Listed below are 12 crystals that contain copper together with their elastic constant C11, elastic constant C12 and volume per atom, as calculated with PBEsol in the unnamed plane-wave code.

| crystal | structure | C11 (GPa) | C12 (GPa) | volume per atom (Å³) |
|---|---|---|---|---|
| NbAlCuRh | P4mm | 295.4 | 133.24 | 14.0 |
| GaTlCu2S4 | I-42m | 99.1 | 64.36 | 19.9 |
| CaCuN | P6_3/mmc | 208.5 | 114.27 | 13.0 |
| Cu3AgGe4P4S4 | R3m | 125.0 | 66.12 | 19.1 |
| AlCuIr2 | P3m1 | 436.4 | 154.12 | 13.5 |
| TiZnCu2S4 | I-42m | 107.9 | 85.51 | 18.3 |
| BaCu2S2 | I4/mmm | 147.7 | 31.62 | 18.3 |
| HfZnCu2S4 | I-42m | 102.3 | 85.47 | 19.2 |
| CuIr2 | I4/mcm | 337.7 | 257.13 | 13.4 |
| TaCu | CsCl type | 229.6 | 194.40 | 14.6 |
| CuRh | WC type | 362.9 | 177.49 | 12.7 |
| HfCuN2 | I4_1/amd | 453.3 | 188.88 | 11.2 |

As a rule, crystals with a larger volume per atom tend to have a lower elastic constant C11, though the tendency is not strict. A counterexample is provided by NbAlCuRh and CaCuN. With a volume per atom of 14.0 Å³, NbAlCuRh lies above CaCuN at 13.0 Å³, but its elastic constant C11, at 295.4 GPa, is higher than the 208.5 GPa found for CaCuN.